Electron affinity, minimum direct gap and ionisation energy of films that contain phosphorus

The table below lists the electron affinity, minimum direct gap and ionisation energy of 13 films that contain phosphorus, all calculated with PBE in Quantum ESPRESSO 7.5. All calculations start from structures that were relaxed with PBEsol in a previous step.

\begin{tabular}{lrrrrr}
\hline
crystal & crystal structure & film & electron affinity (eV) & minimum direct gap (eV) & ionisation energy (eV) \\
\hline
TlSbPBr(11-20) & R3m & 7.9 Å & 3.07 & 1.2 & 4.197 \\
Li3P(10-10) & P6\_3/mmc & 14.6 Å & 3.49 & 0.4 & 3.846 \\
Si2Ge2PN3O2(100) & – & 10 Å, P at the surface & 3.74 & 2.0 & 5.706 \\
In2SbP(11-20) & R3m & 8.7 Å & 3.89 & 0.9 & 4.827 \\
In5As2P3(100) & I-4m2 & 8.4 Å & 3.97 & 1.1 & 5.040 \\
Al2InP3(11-20) & P3m1 & 7.9 Å & 4.20 & 1.6 & 5.596 \\
GaP(110) & zinc blende & 15.4 Å & 4.20 & 1.7 & 5.293 \\
GaBP2(11-20) & P3m1 & 7.0 Å & 4.23 & 1.2 & 5.162 \\
AlGa2P3(100) & I-4m2 & 7.7 Å & 4.23 & 1.8 & 5.496 \\
AlP(110) & zinc blende & 7.7 Å & 4.37 & 1.8 & 5.776 \\
InBP2(11-20) & R3m & 7.3 Å & 4.40 & 0.8 & 4.984 \\
GaPO4(100) & I-4 & 9.9 Å & 5.15 & 3.3 & 8.482 \\
BP(110) & zinc blende & 11.2 Å & 5.31 & 1.1 & 5.543 \\
\hline
\end{tabular}

The ionisation energy ranges from 3.846 eV for Li3P(10-10) up to 8.482 eV for GaPO4(100). If you plot the ionisation energy against the minimum direct gap, most points follow a rising trend, so a larger minimum direct gap usually means a higher ionisation energy. Not every pair follows the trend. Compare TlSbPBr(11-20) and In5As2P3(100): the minimum direct gap is 1.2 eV for TlSbPBr(11-20) and 1.1 eV for In5As2P3(100), while the ionisation energy is 4.197 eV and 5.040 eV, so here the ionisation energy is lower for the crystal whose minimum direct gap is larger. Grouping the crystals gives the following means for the ionisation energy: 6.108 eV for the 4 that contain gallium, and 5.057 eV for the remainder.